Results for films with (11-20) faces that contain sulfur, electron affinity and minimum direct gap

With PBE0@PBE in GPAW 26.7.0, the electron affinity and minimum direct gap were calculated for 15 films with (11-20) faces that contain sulfur. The results are listed in the table. The crystal structures were relaxed beforehand with PBE. This is a different method.

```
crystal          crystal structure    film  electron affinity (eV)  minimum direct gap (eV)
Pb2SeS(11-20)                 R-3m  10.8 Å                    3.93                    1.243
Cd2TeS(11-20)                  R3m   8.9 Å                    3.67                    2.754
CdHgS2(11-20)                  R3m   4.2 Å                    3.61                    3.176
CdS(11-20)                wurtzite   6.3 Å                    3.53                    3.605
AgBiS2(11-20)                 R-3m   8.1 Å                    3.32                    2.400
Zn3TeSeS(11-20)               P3m1   8.2 Å                    3.17                    3.332
CdZnS2(11-20)                  R3m   4.0 Å                    3.09                    4.145
ZnCdSeS(11-20)                P3m1   4.1 Å                    3.07                    4.173
CdPbSeS(11-20)                 R3m   8.5 Å                    3.05                    3.329
SnPbSeS(11-20)                 R3m   8.5 Å                    3.00                    2.338
MgZnSeS(11-20)                P3m1  10.1 Å                    2.99                    4.147
Mg3TeSeS(11-20)               P3m1   8.6 Å                    2.84                    3.771
MgPbSeS(11-20)                 R3m   8.1 Å                    2.74                    3.425
NaYS2(11-20)                  R-3m   4.0 Å                    1.85                    4.903
La2SO2(11-20)                P-3m1   8.1 Å                    0.82                    4.687
```

In most cases, a larger minimum direct gap goes with a smaller electron affinity. Exceptions may occur. Against this tendency, the electron affinity of CdS(11-20) (3.53 eV) is larger than that of SnPbSeS(11-20) (3.00 eV), although CdS(11-20) has a larger minimum direct gap (3.605 eV against 2.338 eV). At the top of the range in minimum direct gap stands NaYS2(11-20), with 4.903 eV. At the bottom stands Pb2SeS(11-20), with 1.243 eV.